This report covers 6 point defects in crystals that contain niobium. Their maximum shift of a host atom and density of states near the Fermi level were obtained from r2SCAN calculations carried out in VASP 6.6.1 and are given in the following table.

```
crystal      crystal structure                                     defect  max. shift of a host atom (Å)  DOS within 0.4 eV of the Fermi level (states/eV per atom)
NbW4                    I4/mmm  W vacancy (next to 8 W), cell of 24 atoms                          0.043                                                        0.5
Nb6AlGa                   Pm-3        Nb-on-Ga antisite, cell of 32 atoms                          0.044                                                        1.1
ZrTiNbN3                  Imm2               Nb vacancy, cell of 29 atoms                          0.159                                                        0.3
Ti2Ta2NbVC6               Amm2  C vacancy (site 5 of 6), cell of 23 atoms                          0.227                                                        0.4
TaNbN2                   P-3m1           N interstitial, cell of 37 atoms                          0.623                                                        0.3
Nb3Pb                    Pm-3n               Pb vacancy, cell of 31 atoms                          0.077                                                        1.1
```

The table shows a tendency for the maximum shift of a host atom to decrease as the density of states near the Fermi level increases, though not without exceptions. This does not hold for the Pb vacancy in Nb3Pb and the W vacancy in NbW4. The density of states near the Fermi level is 1.1 states/eV per atom for the Pb vacancy in Nb3Pb and 0.5 states/eV per atom for the W vacancy in NbW4, while the maximum shift of a host atom is 0.077 Å and 0.043 Å, so the maximum shift of a host atom of the Pb vacancy in Nb3Pb is larger. At the upper end of the range, the N interstitial in TaNbN2 reaches a maximum shift of a host atom of 0.623 Å. At the lower end stands the W vacancy in NbW4, with 0.043 Å.